## Computed density and Young's modulus for crystals that contain magnesium

Below are 11 crystals that contain magnesium. The density and Young's modulus shown for them are AM05 results from SIESTA. The mean atomic mass is not a calculated result. It follows directly from the formula. Whether all of these crystals can be made is a separate question. Calculations like these do not answer it. Some of the crystals exist only on paper.

```
crystal	structure	mean atomic mass (u)	density (g/cm³)	Young's modulus (GPa)
BaMg2Bi2	P-3m1	120.8	5.931	56
Mg2Pb	antifluorite	85.3	5.221	61
MgSn2As2	R-3m	82.3	5.650	75
Mg3PbSe2S2	Cmmm	62.8	4.799	91
MgZnIn4O8	F-43m	48.4	6.145	150
MgCdO2	P3m1	42.2	4.880	80
MgZr2N3Cl	P4/mmm	40.6	4.957	190
Mg2ZnCdO4	Pm	36.3	4.597	95
SrMg2N2	P4mm	32.8	3.309	84
Mg2TiSiO6	Cm	22.1	3.334	156
MgO	rock salt	20.2	3.493	289
```

Now compare the mean atomic mass with the Young's modulus. Crystals whose mean atomic mass is higher mostly have a lower Young's modulus. This is a tendency, not a strict rule. MgZnIn4O8 and SrMg2N2 break the pattern. The mean atomic mass of MgZnIn4O8 is higher: 48.4 u against 32.8 u. But its Young's modulus is higher: 150 GPa against 84 GPa. MgO has the highest Young's modulus here, 289 GPa. BaMg2Bi2 has the lowest, 56 GPa.